Using GPAW at the HSE06@PBE level, we calculated the minimum direct gaps of 10 crystals of space group I-4. The results are tabulated below. These calculations start from structures that had already been relaxed with PBEsol. The calculations do not produce the mean atomic mass, which is determined by the formula of each crystal.

```
crystal    minimum direct gap (eV)  mean atomic mass (u)
Hf2SiGeO8                      6.7                    49
HfSi5N8                        4.9                    31
BPS4                           3.3                    28
Si4SnC5                        3.0                    29
Al2CdSe4                       3.0                    69
HgAl2Se4                       2.4                    81
LiIn2AgS4                      2.3                    59
Ag2HgI4                        2.2                   132
LiLaW2S8                       1.8                    64
ZnIn2Te4                       1.6                   115
```

The largest minimum direct gap in the table belongs to Hf2SiGeO8, at 6.7 eV, and the smallest to ZnIn2Te4, at 1.6 eV. As a rule, though not in every case, the minimum direct gap is smaller where the mean atomic mass is higher. Compare Hf2SiGeO8 with BPS4: the former has the higher mean atomic mass, at 49 u against 28 u, but its minimum direct gap of 6.7 eV is larger than the 3.3 eV of BPS4. The mean minimum direct gap is 4.9 eV among the 3 crystals that contain silicon and 2.4 eV among the rest.

Calculations of this kind do not show whether all of these crystals can be made, and some of them exist only on paper.